## Distance to the site's neighbours and change in volume per atom of point defects in crystals that contain gallium

Here are 9 point defects in crystals that contain gallium. Their distance to the site's neighbours and change in volume per atom were calculated with PET-OMat-S in UPET.

| crystal | crystal structure | defect | mean distance to neighbours (Å) | change in volume (%) |
|---|---|---|---|---|
| AlGa5N6 | P31m | 16.7% C | 1.984 | 2.141 |
| Al2Ga3InN6 | P3m1 | 4.17% C | 2.056 | 0.394 |
| Ga2O3 | R-3c | 16.7% N | 2.064 | 1.969 |
| Ga3AlN4 | P3m1 | 16.7% Sn | 2.083 | 1.833 |
| GaBP2 | P3m1 | Zn-doped, cell of 36 atoms | 2.280 | -0.611 |
| AgGaS2 | I-42d | Zn-doped, cell of 32 atoms | 2.345 | -0.041 |
| Ga2InSbAs2 | Imm2 | 10% Si, −1% biaxial strain in the (001) plane | 2.471 | -0.241 |
| Sr2Zr2GaIr4 | C2/m | 16.7% Hf | 2.803 | -0.178 |
| Zr10AlGaSn6 | P-31m | 5% Hf | 3.039 | -0.111 |

Crystals with a larger change in volume per atom mostly have a smaller distance to the site's neighbours. Zr10AlGaSn6 with 5% Hf breaks the pattern relative to Zn-doped GaBP2, with a larger change in volume per atom (-0.111 % vs -0.611 %) but a larger distance to the site's neighbours (3.039 Å vs 2.280 Å). The change in volume per atom averages 1.456 % over the 3 crystals that contain nitrogen and 0.131 % over the rest. At 2.141 %, the change in volume per atom of AlGa5N6 with 16.7% C is the largest here. The change in volume per atom of Zn-doped GaBP2, -0.611 %, is the smallest.